Electron affinity and minimum direct gap of films with (11-20) faces

This table holds the electron affinity and minimum direct gap of 6 films with (11-20) faces. The numbers come from PBE calculations run in the unnamed plane-wave code.

```
crystal            crystal structure   film  electron affinity (eV)  minimum direct gap (eV)
InBP2(11-20)                    P3m1  7.3 Å                     4.2                    1.003
MgZnCdO3(11-20)                 P3m1  6.3 Å                     4.2                    1.015
Cd2TeSe(11-20)                  P3m1  9.1 Å                     4.1                    1.469
Ga2InSbAs2(11-20)               P3m1  4.3 Å                     3.8                    1.530
BeCdTeSe(11-20)                 P3m1  6.2 Å                     3.7                    1.968
YAlO3(11-20)                    R-3c  8.0 Å                     2.5                    3.894
```

Compare the electron affinity and minimum direct gap columns. Mostly, where the electron affinity is larger, the minimum direct gap is smaller. The minimum direct gap spans from 1.003 eV for InBP2(11-20) to 3.894 eV for YAlO3(11-20).